A table of formation energy and mean nearest-neighbour distance for crystals of three elements

This table gives calculated values of formation energy and mean nearest-neighbour distance for 14 crystals of three elements. The calculations were done with r2SCAN in the unnamed code.

| crystal | structure | formation energy (eV/atom) | mean nearest-neighbour distance (Å) |
|---|---|---|---|
| ScTi3Al12 | P4mm | −0.445 | 2.76 |
| Al14NiPt | Cmmm | −0.199 | 2.72 |
| Ti2CuAg | P4mm | −0.078 | 2.68 |
| In3NiCu | P3m1 | −0.126 | 2.63 |
| Cu2AgSn3 | R-3c | 0.071 | 2.62 |
| Ni5RhMo2 | Amm2 | −0.042 | 2.51 |
| Hf3AlC2 | P6_3/mmc | −0.936 | 2.38 |
| In2CdF4 | I4/mmm | −1.984 | 2.27 |
| Fe6Ge2C | P-62m | 0.076 | 2.25 |
| WMoN | P2/m | −0.227 | 2.15 |
| Ga6PN5 | P31m | −0.514 | 1.98 |
| SrCoF6 | R-3m | −2.768 | 1.95 |
| CrW2O9 | Cmmm | −1.896 | 1.85 |
| Ca3MgC8 | Immm | −0.036 | 1.64 |

Of the crystals in the table, ScTi3Al12 has the largest mean nearest-neighbour distance, at 2.76 Å, and Ca3MgC8 has the smallest, at 1.64 Å. In this table, the mean nearest-neighbour distance and the formation energy show no clear relation to each other.